## Crystals of space group Pmmm that contain platinum and their computed lattice parameter a, Young's modulus and bulk modulus

Calculations with MACE-MPA-0 in MACE supply the lattice parameter a, Young's modulus and bulk modulus of 13 crystals of space group Pmmm that contain platinum, and the table collects the results.

```
crystal,a (Å),Young's modulus (GPa),bulk modulus (GPa)
Zn3Pt3Si2,3.97,52,159.8
Hf2GaPt,3.04,127,139.9
Hf4AlGaPt2,3.05,129,140.1
AlCuAgPt,3.53,133,150.9
Zn2NiPt,2.81,155,151.2
AlAuPt10P2,3.90,157,217.4
TiNbAl2Co2Pt2,3.63,180,190.3
NbAlCoPt,3.65,185,198.5
CoCuPt2,2.74,219,209.5
FeCoPdPt,3.74,241,197.1
FePdPt2,3.91,243,219.3
Mn2Ni3Pt3,3.72,247,205.5
Fe3Co4Pt5,3.71,255,214.1
```

The table suggests that the Young's modulus follows the bulk modulus in the same direction, so that a higher bulk modulus generally goes along with a higher Young's modulus. Compare AlAuPt10P2 with FeCoPdPt: AlAuPt10P2 has the higher bulk modulus, 217.4 GPa against 197.1 GPa, while its Young's modulus of 157 GPa is lower than the 241 GPa of FeCoPdPt. Zn3Pt3Si2 and Hf4AlGaPt2 also do not follow the pattern, since Zn3Pt3Si2 has the higher bulk modulus of the two, 159.8 GPa to 140.1 GPa, while its Young's modulus of 52 GPa is lower than the 129 GPa of Hf4AlGaPt2. The Young's modulus ranges from 52 GPa for Zn3Pt3Si2 up to 255 GPa for Fe3Co4Pt5, so these two crystals mark the lowest and the highest Young's modulus in the table. If we separate out the 3 crystals that contain iron, their mean Young's modulus is 246 GPa, while the others average 158 GPa.